The following table gives the density of states near the Fermi level and surface energy of 11 films that contain platinum. Every value in it was calculated with PBEsol in VASP 6.6.1.

```
crystal          crystal structure    film  DOS within 0.2 eV of the Fermi level (states/eV per atom)  surface energy (J/m²)
Al9Pt2(001)                 P2_1/c   8.8 Å                                                      0.352                   1.43
Al3Ni2Pt(010)                 Cmmm  18.5 Å                                                      0.383                   1.78
Al2Pt(111)            antifluorite  17.0 Å                                                      0.416                   1.31
Al2CdPt(10-10)               P-3m1   3.6 Å                                                      0.587                   1.11
CuPt(100)                     C2/m  14.6 Å                                                      0.840                   2.18
Ti2CoPtSi2(010)             P2_1/m   5.6 Å                                                      0.968                   2.70
VNiPt(100)                    Imm2   6.6 Å                                                      1.181                   2.77
AgAu2Pt3(010)                 Amm2   4.2 Å                                                      1.228                   1.83
AlCo2Pt(100)                I4/mmm   5.5 Å                                                      1.392                   2.40
Ni6Pt(100)                    C2/m  10.0 Å                                                      1.682                   2.70
NiPt(10-10)                   R-3m   3.9 Å                                                      1.806                   2.27
```

Broadly, I see density of states near the Fermi level and surface energy rising and falling together here, in the sense that a higher density of states near the Fermi level tends to come with a higher surface energy. Compare NiPt(10-10) and VNiPt(100). The density of states near the Fermi level is 1.806 states/eV per atom for NiPt(10-10) and 1.181 states/eV per atom for VNiPt(100), the surface energy 2.27 J/m² and 2.77 J/m². Here the crystal with the higher density of states near the Fermi level has the lower surface energy, contrary to the trend. Likewise, Al2CdPt(10-10) has a higher density of states near the Fermi level than Al9Pt2(001), at 0.587 states/eV per atom compared with 0.352 states/eV per atom, while its surface energy, 1.11 J/m², is lower than that of Al9Pt2(001), which is 1.43 J/m². The mean density of states near the Fermi level is 0.626 states/eV per atom for the 5 crystals that contain aluminium and 1.284 states/eV per atom for all others.